For 9 crystals of space group Im-3m that contain indium, VASP 6.6.1 calculations at the PBE level give the density and lattice parameter a shown below. The mean atomic mass is derived from the formula alone.

```json
[
  {"crystal": "SrIn4O3", "density (g/cm³)": 6.1, "a (Å)": 6.88, "mean atomic mass (u)": 74},
  {"crystal": "ScIn4", "density (g/cm³)": 5.4, "a (Å)": 6.77, "mean atomic mass (u)": 101},
  {"crystal": "TaIn4", "density (g/cm³)": 7.5, "a (Å)": 6.57, "mean atomic mass (u)": 128},
  {"crystal": "TiIn4", "density (g/cm³)": 6.0, "a (Å)": 6.53, "mean atomic mass (u)": 101},
  {"crystal": "In4Ru", "density (g/cm³)": 7.5, "a (Å)": 6.28, "mean atomic mass (u)": 112},
  {"crystal": "Al4In", "density (g/cm³)": 3.0, "a (Å)": 6.26, "mean atomic mass (u)": 45},
  {"crystal": "Li4In", "density (g/cm³)": 1.9, "a (Å)": 6.24, "mean atomic mass (u)": 29},
  {"crystal": "In4Fe", "density (g/cm³)": 7.2, "a (Å)": 6.20, "mean atomic mass (u)": 103},
  {"crystal": "In3As", "density (g/cm³)": 6.5, "a (Å)": 5.97, "mean atomic mass (u)": 105}
]
```

In this table, lattice parameter a and mean atomic mass show no clear relation. The largest lattice parameter a belongs to SrIn4O3 (6.88 Å), the smallest to In3As (5.97 Å).